### Calculated values: formation energy, density and volume per atom of crystals of three elements

All values below are calculated results, not measurements: formation energy, density and volume per atom of 11 crystals of three elements, obtained with PBEsol using VASP 6.6.1.

| crystal | formation energy (eV/atom) | density (g/cm³) | volume per atom (Å³) |
|---|---|---|---|
| W3MoSe12 (P4mm) | 0.2203 | 5.116 | 32.360 |
| Cd4Se3S (P3m1) | −0.5678 | 5.452 | 27.360 |
| Sn5Te2S3 (R-3m) | −0.3734 | 5.945 | 26.395 |
| Zn2AsBr (P3m1) | −0.3399 | 4.763 | 24.892 |
| LiLaSi (P6_3/mmc) | −0.5253 | 4.300 | 22.387 |
| NaGaSi (P4/nmm) | −0.0456 | 3.252 | 20.559 |
| Nb6AsP5 (Imm2) | −1.0415 | 6.895 | 15.800 |
| Li6Ga5Cd (P3m1) | −0.3428 | 4.616 | 15.068 |
| Si6GeC3 (Cm) | 0.2672 | 3.261 | 14.115 |
| Ag3PO4 (P-43n) | −1.0841 | 6.527 | 13.310 |
| Sr2Cu3O5 (Immm) | −1.5315 | 6.045 | 12.247 |

- The highest formation energy in the table belongs to Si6GeC3 (0.2672 eV/atom), the lowest to Sr2Cu3O5 (−1.5315 eV/atom).
- Density and formation energy run against each other here: a higher density mostly comes with a lower formation energy.
- Compare W3MoSe12 with LiLaSi: density 5.116 g/cm³ against 4.300 g/cm³, so W3MoSe12 has the higher density. Its formation energy, 0.2203 eV/atom, is still higher than the −0.5253 eV/atom of LiLaSi.
- Sn5Te2S3 and Sr2Cu3O5 have nearly the same density (5.945 g/cm³ and 6.045 g/cm³) but clearly different formation energy (−0.3734 eV/atom and −1.5315 eV/atom).
- Splitting the table, the 3 crystals that contain silicon average −0.1012 eV/atom in formation energy, against −0.6326 eV/atom for all others.